A table of ionisation energy, band gap and electron affinity for films that contain sulfur

This table lists the ionisation energy, band gap and electron affinity of 10 films that contain sulfur. All values were calculated with HSE06@PBE in GPAW 26.7.0. The structures used here were not relaxed with the same method. They had been relaxed with r2SCAN first.

| crystal | crystal structure | film | ionisation energy (eV) | band gap (eV) | electron affinity (eV) |
|---|---|---|---|---|---|
| Rb2S(111) | antifluorite | 4.5 Å | 3.580 | 2.5 | 1.1 |
| CsLiS(11-20) | P6_3/mmc | 6.4 Å | 4.321 | 2.8 | 1.6 |
| KBiS2(11-20) | R-3m | 8.3 Å | 4.864 | 2.7 | 2.1 |
| MgPbSeS(11-20) | P-6m2 | 3.9 Å | 5.880 | 2.8 | 3.1 |
| BaTeS2(100) | P-42_1m | 7.2 Å | 6.002 | 2.3 | 3.7 |
| ZrSO(100) | P4/nmm | 9.0 Å | 6.476 | 2.7 | 3.8 |
| MgZnSeS(11-20) | P3m1 | 8.0 Å | 6.803 | 3.6 | 3.2 |
| Li2GePbS4(100) | I-42m | 6.5 Å | 6.888 | 2.8 | 4.1 |
| ZnS(110) | zinc blende | 7.6 Å | 6.892 | 3.6 | 3.3 |
| MgS(10-10) | wurtzite | 13.9 Å | 7.076 | 4.3 | 2.8 |

In this set, MgS(10-10) has the largest band gap: 4.3 eV. BaTeS2(100) lies at the other end, with 2.3 eV. The ionisation energy and the band gap tend to rise together in this table. A crystal with a higher ionisation energy will most often have a larger band gap. A few may break the pattern.

The trend does not hold for every pair. Compare BaTeS2(100) with CsLiS(11-20). The ionisation energy of BaTeS2(100) is 6.002 eV, that of CsLiS(11-20) is 4.321 eV. But the band gap of BaTeS2(100) is smaller, at 2.3 eV against 2.8 eV. A further case is ZrSO(100) versus MgPbSeS(11-20). ZrSO(100) has the higher ionisation energy, 6.476 eV compared with 5.880 eV. Even so, its band gap is smaller. It comes to 2.7 eV, while MgPbSeS(11-20) has 2.8 eV. Compare two groups. Group one: the 3 crystals that contain magnesium, with a mean band gap of 3.6 eV. Group two: the rest, with 2.8 eV.